## Computed values of volume per atom, electronic permittivity, formation energy and transverse speed of sound for crystals that contain aluminium

For 10 crystals that contain aluminium, the volume per atom, electronic permittivity, formation energy and transverse speed of sound were calculated with PBEsol, using the unnamed plane-wave code. The results are given in the table below.

| crystal | structure | volume per atom (Å³) | electronic relative permittivity | formation energy (eV/atom) | transverse speed of sound (km/s) |
|---|---|---|---|---|---|
| Al5Sb4As | I-4 | 27.78 | 11.53 | −0.1762 | 2.7 |
| Al3Ga3As4P2 | P1 | 21.90 | 10.66 | −0.4117 | 3.3 |
| Al5GaAs3P3 | Cm | 21.57 | 9.33 | −0.4716 | 3.6 |
| AlAgS2 | P3m1 | 17.87 | 8.08 | −0.7413 | 2.8 |
| AlCdNO | Pmc2_1 | 12.71 | 5.28 | −1.3197 | 3.1 |
| AlGa3In2N6 | P1 | 12.41 | 6.38 | −0.5272 | 3.8 |
| Al2GaN3 | P3m1 | 10.77 | 4.97 | −1.1725 | 5.2 |
| LaAl2SbO6 | P4/mmm | 10.52 | 6.69 | −2.6693 | 4.4 |
| MgHfAl2O6 | R3 | 9.72 | 3.81 | −3.1092 | 4.1 |
| YAl4N5 | C2/m | 9.68 | 6.50 | −1.2917 | 5.3 |

The transverse speed of sound ranges from 2.7 km/s for Al5Sb4As to 5.3 km/s for YAl4N5. In most cases, the crystals with a larger volume per atom are those with a lower transverse speed of sound. An exception is found in Al3Ga3As4P2 and AlAgS2: although the volume per atom of Al3Ga3As4P2 is larger (21.90 Å³ against 17.87 Å³), its transverse speed of sound is higher than that of AlAgS2 (3.3 km/s against 2.8 km/s). For MgHfAl2O6 and YAl4N5, the volume per atom is nearly equal (9.72 Å³ and 9.68 Å³), while the transverse speed of sound differs markedly (4.1 km/s and 5.3 km/s).